This table gives the maximum atomic spin moment and band gap for 8 films with (001) faces that contain oxygen. The values come from calculations with r2SCAN, done in VASP. All structures had first been relaxed with PBEsol.

| crystal | crystal structure | film | max. spin moment of an atom (μB) | band gap (eV) |
|---|---|---|---|---|
| CrO2(001) | P4_2/mnm | 5.8 Å | 2.767 | 1.027 |
| VO2(001) | rutile | 5.6 Å | 1.142 | 0.000 |
| Ba2CuP2S2O6(001) | – | 13 Å, S at the surface | 0.620 | 0.257 |
| Ti3O5(001) | Cmcm | 5.0 Å | 0.010 | 1.197 |
| Cr5Se4O6(001) | – | 7 Å, Se at the surface | 2.788 | 0.000 |
| MnWO4(001) | P2/c | 5.0 Å | 4.430 | 2.511 |
| NiWO4(001) | P2/c | 4.9 Å | 1.657 | 1.901 |
| Ba2CuP2O8(001) | – | 13 Å, O at the surface | 0.666 | 1.357 |

The maximum atomic spin moment is largest for MnWO4(001), with 4.430 μB. It is smallest for Ti3O5(001), with 0.010 μB. The band gap does not follow the maximum atomic spin moment in any clear way in this table.